The Debye temperature, volume per atom and Young's modulus of crystals that contain titanium from calculation

The calculations used PBEsol as implemented in the unnamed plane-wave code. They were carried out for 14 crystals that contain titanium. The table gives the resulting Debye temperature, volume per atom and Young's modulus.

| crystal | structure | elastic Debye temperature (K) | volume per atom (Å³) | Young's modulus (GPa) |
|---|---|---|---|---|
| Ti2InW | P4/mmm | 352 | 17.0 | 184 |
| Ti2VPt | Heusler | 368 | 14.6 | 187 |
| ZrTi3Co4Sb4 | P-43m | 418 | 16.9 | 209 |
| Ti2AlCu | P4/mmm | 474 | 14.6 | 165 |
| TiWN | I4_1md | 490 | 11.7 | 336 |
| TiWN | P3m1 | 513 | 11.9 | 364 |
| Sr2TiNbO6 | I4/m | 516 | 12.3 | 188 |
| TiAl2Cu | P-6m2 | 536 | 14.7 | 183 |
| TiAlWC | P-6m2 | 539 | 13.2 | 311 |
| TiTaSi3Ge | C2 | 556 | 14.4 | 301 |
| HfTiNbN3 | I4mm | 623 | 10.5 | 408 |
| TiTaNbC3 | I4mm | 734 | 10.7 | 541 |
| TiAlC2 | R-3m | 759 | 9.8 | 261 |
| Mg4TiSiO8 | F-43m | 783 | 10.0 | 235 |

The Young's modulus ranges from 165 GPa for Ti2AlCu to 541 GPa for TiTaNbC3. In most pairs of crystals, the one with the higher Young's modulus has the smaller volume per atom. TiWN (P3m1) does not fit this pattern when set beside TiAlC2. Its Young's modulus is higher, 364 GPa against 261 GPa. Its volume per atom is larger, 11.9 Å³ against 9.8 Å³. Taken together, the 3 crystals that contain niobium average 379 GPa in Young's modulus. The remaining crystals average 249 GPa. Calculations of this kind leave open whether each crystal can be made. Some of the crystals exist only on paper.